Crystals with the half-Heusler structure that contain gold compared by minimum optical phonon frequency, Young's modulus, lattice parameter a and maximum zone-centre phonon frequency without LO shift

For 10 crystals with the half-Heusler structure that contain gold, minimum optical phonon frequency, Young's modulus, lattice parameter a and maximum zone-centre phonon frequency without LO shift were calculated with PET-OMAD-S, using UPET 0.3.1. The results are collected below.

| crystal | min. optical phonon at Γ (cm⁻¹) | Young's modulus (GPa) | a (Å) | max. phonon at Γ, no LO shift (cm⁻¹) |
|---|---|---|---|---|
| HfAlAu | 162.2 | 166 | 6.22 | 262 |
| TiAlAu | 227.5 | 167 | 6.05 | 283 |
| ZrAlAu | 194.0 | 153 | 6.25 | 262 |
| HfInAu | 139.6 | 147 | 6.39 | 163 |
| LuAuSn | 126.5 | 101 | 6.57 | 139 |
| ScAuSi | 220.1 | 119 | 6.12 | 269 |
| TiInAu | 171.6 | 137 | 6.25 | 201 |
| MgAuSb | 119.9 | 62 | 6.45 | 197 |
| InAuBi | 91.9 | 8 | 6.78 | 98 |
| CaAuSb | 105.7 | 81 | 6.70 | 201 |

The highest Young's modulus belongs to TiAlAu with 167 GPa, the lowest Young's modulus to InAuBi with 8 GPa. In general, the Young's modulus decreases as the lattice parameter a increases, though not in every case. The trend does not always hold. ZrAlAu has a larger lattice parameter a than ScAuSi (6.25 Å against 6.12 Å), yet its Young's modulus is higher: 153 GPa compared with 119 GPa. In TiAlAu 167 GPa, ZrAlAu 153 GPa, HfAlAu 166 GPa, the Young's modulus does not follow a single direction along the group. Averaged over the 3 crystals that contain aluminium, the Young's modulus is 162 GPa. For the remaining crystals it is 94 GPa.